Mean nearest-neighbour distance and band gap of crystals of four elements

For 7 crystals of four elements, the mean nearest-neighbour distance and band gap given here were calculated with PBE, using Quantum ESPRESSO. Unlike the other columns, the mean atomic mass is obtained from the formula alone and not from the calculations.

| crystal | structure | mean nearest-neighbour distance (Å) | mean atomic mass (u) | band gap (eV) |
|---|---|---|---|---|
| K3CO3F | R-3c | 1.9725 | 24.54 | 3.9 |
| K2YAuCl6 | Fm-3m | 2.8685 | 57.68 | 2.0 |
| NaZr2BiO6 | P4/mmm | 2.2297 | 51.04 | 1.8 |
| Sr2ScVO6 | I4/m | 2.0594 | 36.71 | 1.5 |
| ZnCdSeS | I2_12_12_1 | 2.4548 | 72.21 | 1.0 |
| CoCuSeO | R3m | 2.0045 | 54.36 | 0.5 |
| NbPtIrW5 | Pmm2 | 2.5825 | 174.93 | 0.0 |

At the upper end of the mean nearest-neighbour distance values stands K2YAuCl6, with 2.8685 Å. At the lower end stands K3CO3F, with 1.9725 Å. In general, a larger mean nearest-neighbour distance goes together with a higher mean atomic mass in this set, although the relation is not strict. An exception is K2YAuCl6 compared with ZnCdSeS: its mean nearest-neighbour distance is larger, 2.8685 Å against 2.4548 Å, yet its mean atomic mass, 57.68 u, is lower than the 72.21 u of ZnCdSeS.